The following entries cover 14 crystals of space group P-6m2 that contain vanadium. Their minimum optical phonon frequency and volume per atom are calculated values, obtained with MACE-MPA-0 in MACE.

| crystal | min. optical phonon at Γ (cm⁻¹) | volume per atom (Å³) |
|---|---|---|
| V3Fe3Sn2 | 74.7 | 14.8 |
| TaVB2 | 156.5 | 13.3 |
| TaVBe2B2 | 232.7 | 9.2 |
| TaV2MoP4 | 57.8 | 14.2 |
| VMo2N3 | 74.9 | 9.6 |
| TaV2N3 | 100.7 | 9.5 |
| VReB4 | 150.8 | 8.9 |
| Ti7V | −41.2 | 16.8 |
| VMoAs2 | 41.9 | 15.9 |
| VW4C5 | 79.6 | 10.1 |
| V3Cu3Sn2 | 74.9 | 15.2 |
| HfVNi6 | 106.5 | 12.1 |
| VRuN2 | 132.7 | 9.2 |
| Nb4VC2N3 | 88.0 | 10.8 |

Crystals with a higher minimum optical phonon frequency tend to have a smaller volume per atom, although the relation is not strict. Compared with VMo2N3, TaVB2 has the higher minimum optical phonon frequency (156.5 cm⁻¹ against 74.9 cm⁻¹) and yet the larger volume per atom (13.3 Å³ against 9.6 Å³). In the table of phonon frequencies, a negative value denotes an imaginary frequency, which indicates that the structure is not stable in this form.